For this exercise we calculated the interlayer binding energy, layer spacing and mean nearest-neighbour distance of 12 sheets that contain selenium with PET-OMat-S+D3(BJ), using UPET, and collected the results in the table.

```
crystal                             form  binding energy of the two layers (J/m²)  layer spacing (Å)  mean nearest-neighbour distance (Å)
Bi2TeSe2            parallel, Se over Bi                                   0.3234              9.989                               2.9429
Bi2Se3              parallel, Se over Se                                   0.1818             10.525                               2.9007
BiAsTeSe2           parallel, Te over Se                                   0.2163             10.491                               2.8299
HfSe2               parallel, Se over Hf                                   0.3606              6.283                               2.6696
SnSeS             turned 180°, Se over S                                   0.1971              6.689                               2.6410
WTeSe                parallel, Te over W                                   0.5555              6.686                               2.6065
HfSeS               parallel, Se over Hf                                   0.3531              6.096                               2.5831
Sc2CdSe4   parallel, Se over a deeper Se                                   0.3017             13.060                               2.5543
MoSe2               parallel, Se over Se                                   0.3696              6.919                               2.5278
PtSe2      parallel, Se over a deeper Se                                   0.6461              4.993                               2.5163
GaSe             turned 180°, Se over Se                                   0.1868              8.578                               2.4629
WSeS                 parallel, Se over S                                   0.3933              6.778                               2.4537
```

No crystal in the table exceeds PtSe2 in interlayer binding energy (0.6461 J/m²), and none falls below Bi2Se3 (0.1818 J/m²). Compare the layer spacing with the interlayer binding energy: where the first is larger, the second is usually lower. A counterexample is found in Bi2TeSe2 and SnSeS: 9.989 Å against 6.689 Å in layer spacing, so Bi2TeSe2 has the larger layer spacing, but 0.3234 J/m² against 0.1971 J/m² in interlayer binding energy, so its interlayer binding energy is higher. Compare also Sc2CdSe4 with GaSe. With 13.060 Å against 8.578 Å, Sc2CdSe4 has the larger layer spacing, while its interlayer binding energy is higher: 0.3017 J/m² for Sc2CdSe4 and 0.1868 J/m² for GaSe. Split the table into the 3 crystals that contain bismuth and the rest. The mean interlayer binding energy is 0.2405 J/m² in the first group and 0.3738 J/m² in the second.